### Table of distance to the site's neighbours and change in volume per atom for point defects in crystals that contain indium

Calculations with PET-OMat-S in UPET provided the distance to the site's neighbours and change in volume per atom of the 8 point defects in crystals that contain indium in the table.

| crystal | crystal structure | defect | mean distance to neighbours (Å) | change in volume (%) |
|---|---|---|---|---|
| LiInSi2O6 | C2/c | Ga-doped, cell of 40 atoms | 1.8405 | 1.87 |
| Ga2In3N5 | Cm | Al-doped, cell of 30 atoms | 1.9325 | −2.75 |
| Al2GaInO6 | Cm | Pb-doped, cell of 40 atoms | 2.2784 | 1.55 |
| YSc2InN4 | I4/mmm | Pb-doped, cell of 32 atoms | 2.4928 | 2.30 |
| ZnIn2Se4 | I-4 | 25% Hf, −1% biaxial strain in the (001) plane | 2.5530 | 1.59 |
| AlGaIn2As4 | Pmm2 | Sn-doped, cell of 32 atoms | 2.6778 | 1.94 |
| In7As2P5 | R3m | 20% Sn | 2.8807 | 4.66 |
| InSb | I-4m2 | 6.25% Hg, −1% biaxial strain in the (001) plane | 3.0572 | −0.44 |

The distance to the site's neighbours and the change in volume per atom show no systematic relation here.